Using SevenNet-0 as implemented in SevenNet 0.13.0, the density, elastic constant C33 and transverse speed of sound were calculated for 18 crystals that contain tungsten. The results are shown below.

| crystal | density (g/cm³) | C33 (GPa) | transverse speed of sound (km/s) |
|---|---|---|---|
| ZrHf3W2N6 (R3) | 13.298 | 585 | 2.8 |
| V2W3C5 (P-6m2) | 11.786 | 708 | 3.2 |
| Co3W3Si2Ge (P-6) | 12.095 | 280 | 2.2 |
| Ta3Cr2WC6 (P3) | 11.331 | 390 | 1.8 |
| HfWN2 (P-6) | 14.063 | 529 | 1.9 |
| TiWC2 (P4/mmm) | 10.296 | 784 | 3.0 |
| HfVW2N2 (P4mm) | 14.130 | 507 | 2.6 |
| HfWN2 (P-3m1) | 15.200 | 759 | 2.7 |
| TaNbW2 (P4/mmm) | 15.595 | 308 | 1.7 |
| WSiC2 (P-4m2) | 8.504 | 285 | 2.3 |
| Hf3Ta2WN6 (P-6) | 13.509 | 480 | 2.1 |
| TaCo3Rh3W (P-4m2) | 13.118 | 302 | 2.0 |
| Nb2WCN2 (P3m1) | 10.194 | 540 | 3.4 |
| TiTaCo9W (P4mm) | 11.071 | 238 | 2.4 |
| Li2HfWO6 (R3) | 7.088 | 220 | 3.2 |
| RhW (WC type) | 15.572 | 584 | 1.8 |
| WN (wurtzite) | 13.752 | 644 | 1.7 |
| CrWMo2N4 (P-3m1) | 10.162 | 607 | 2.9 |

The highest elastic constant C33 in the table is that of TiWC2, at 784 GPa. At the other end stands Li2HfWO6, with 220 GPa. In this table, the elastic constant C33 and the density show no clear relation.